Below are minimum optical phonon frequency, elastic constant C12, estimated Vickers hardness and maximum zone-centre phonon frequency without LO shift of 14 crystals that contain indium, calculated with PET-OMAD-S using UPET.

```
crystal,min. optical phonon at Γ (cm⁻¹),C12 (GPa),estimated Vickers hardness (GPa),"max. phonon at Γ, no LO shift (cm⁻¹)"
InAlSb2 (P3m1),39.7,33.2,3.33,295.6
Al3In2As5 (R3m),32.5,41.3,4.47,365.1
Al2InAs3 (P3m1),43.3,41.9,4.62,357.3
Ga3In2SbAs4 (R3m),29.6,34.8,4.17,252.7
AlGa3InP5 (R3m),44.7,48.0,6.01,439.2
In5Sb4As (R3m),25.3,27.6,3.12,204.2
AlIn3Sb4 (I-42m),42.9,33.1,3.31,293.8
In4SbAs2P (P-42m),47.0,41.4,3.67,285.7
Ga2InP3 (P3m1),50.5,46.4,5.53,360.4
In3SbP2 (I-4m2),43.9,27.5,3.52,297.8
In4AsP3 (R3m),39.0,42.2,4.51,323.7
Al2InAs2P (I-4m2),58.0,32.7,4.77,396.1
Ga3InSb3As (R3m),46.5,31.5,3.88,218.1
Ga2In5As7 (R3m),24.6,34.4,3.99,249.6
```

Estimated Vickers hardness ranges from 3.12 GPa for In5Sb4As up to 6.01 GPa for AlGa3InP5. As a rule, the entries with a higher maximum zone-centre phonon frequency without LO shift are also those with a higher estimated Vickers hardness. The trend does not hold for InAlSb2 and Ga2In5As7. Although the maximum zone-centre phonon frequency without LO shift of InAlSb2 is higher (295.6 cm⁻¹ versus 249.6 cm⁻¹), its estimated Vickers hardness is lower (3.33 GPa versus 3.99 GPa). Likewise, AlIn3Sb4 has a higher maximum zone-centre phonon frequency without LO shift than Ga3InSb3As, 293.8 cm⁻¹ compared with 218.1 cm⁻¹, while its estimated Vickers hardness is lower, with 3.31 GPa for AlIn3Sb4 and 3.88 GPa for Ga3InSb3As. The mean estimated Vickers hardness is 3.57 GPa among the 7 crystals that contain antimony and 4.84 GPa among the others.